# Calculated values: band gaps of crystals that contain germanium

Below are 11 crystals that contain germanium with their band gaps. The values come from calculations with AM05, run in ABINIT. The structures were not relaxed with the method used here. They were relaxed with PBE first. The mean atomic mass is not a calculated result. It follows from the formula.

```
crystal,structure,band gap (eV),mean atomic mass (u)
Si2GeN4,P2_1/m,3.487,26.40
SiGe2Sn,P3m1,0.000,73.01
Si2GeC,P-4m2,0.000,35.20
GeO2,I4_1/amd,1.981,34.88
ZrGeO3,cubic perovskite,1.379,42.37
GeO2,P3_121,3.227,34.88
SiGe,zinc blende,0.594,50.36
Si4GeC3,P-43m,0.000,27.63
GeO2,P4_12_12,3.268,34.88
Si4Ge3C,P-43m,0.000,42.78
SiGeO4,I-4,4.673,27.45
```

Averaged over the 3 crystals that contain carbon, the band gap is 0.000 eV. For the others it is 2.326 eV. Where the band gap is larger, the mean atomic mass is mostly lower. Compare ZrGeO3 and Si4GeC3. The band gap is larger for ZrGeO3 (1.379 eV) than for Si4GeC3 (0.000 eV). The mean atomic mass is higher for ZrGeO3 (42.37 u) than for Si4GeC3 (27.63 u).